The table lists density of states near the Fermi level and maximum atomic spin moment for 14 crystals that contain carbon. All values were calculated with LDA in VASP. The structures were relaxed beforehand with PBEsol.

```json
[
  {"crystal": "MnCrB7C (Pm)", "DOS within 0.2 eV of the Fermi level (states/eV per atom)": 0.3, "max. spin moment of an atom (μB)": 0.4},
  {"crystal": "ZrCrCN (P4/mmm)", "DOS within 0.2 eV of the Fermi level (states/eV per atom)": 0.7, "max. spin moment of an atom (μB)": 2.2},
  {"crystal": "ScFeBC (P4mm)", "DOS within 0.2 eV of the Fermi level (states/eV per atom)": 0.7, "max. spin moment of an atom (μB)": 1.3},
  {"crystal": "CrWCN (I-4m2)", "DOS within 0.2 eV of the Fermi level (states/eV per atom)": 0.7, "max. spin moment of an atom (μB)": 1.7},
  {"crystal": "LuFeBC (P4mm)", "DOS within 0.2 eV of the Fermi level (states/eV per atom)": 0.7, "max. spin moment of an atom (μB)": 1.3},
  {"crystal": "ZrVSiC (R3m)", "DOS within 0.2 eV of the Fermi level (states/eV per atom)": 0.8, "max. spin moment of an atom (μB)": 0.0},
  {"crystal": "Mn3In2Ru3C2 (P4mm)", "DOS within 0.2 eV of the Fermi level (states/eV per atom)": 0.8, "max. spin moment of an atom (μB)": 2.2},
  {"crystal": "Fe3Co3Pb2C2 (Pmmm)", "DOS within 0.2 eV of the Fermi level (states/eV per atom)": 0.8, "max. spin moment of an atom (μB)": 0.6},
  {"crystal": "HfVSiC (R3m)", "DOS within 0.2 eV of the Fermi level (states/eV per atom)": 0.8, "max. spin moment of an atom (μB)": 0.0},
  {"crystal": "La3Mn3Al2C2 (P-4m2)", "DOS within 0.2 eV of the Fermi level (states/eV per atom)": 0.8, "max. spin moment of an atom (μB)": 3.0},
  {"crystal": "Mn6In2CN (P4/mmm)", "DOS within 0.2 eV of the Fermi level (states/eV per atom)": 0.9, "max. spin moment of an atom (μB)": 1.3},
  {"crystal": "Fe3Co3Pb2C2 (P-4m2)", "DOS within 0.2 eV of the Fermi level (states/eV per atom)": 0.9, "max. spin moment of an atom (μB)": 0.5},
  {"crystal": "Mn3In2Re3C2 (P4mm)", "DOS within 0.2 eV of the Fermi level (states/eV per atom)": 1.0, "max. spin moment of an atom (μB)": 1.8},
  {"crystal": "Cr3Fe3Ni2C2 (P-4m2)", "DOS within 0.2 eV of the Fermi level (states/eV per atom)": 1.3, "max. spin moment of an atom (μB)": 1.5}
]
```

There is no clear pattern between the maximum atomic spin moment and the density of states near the Fermi level in this data.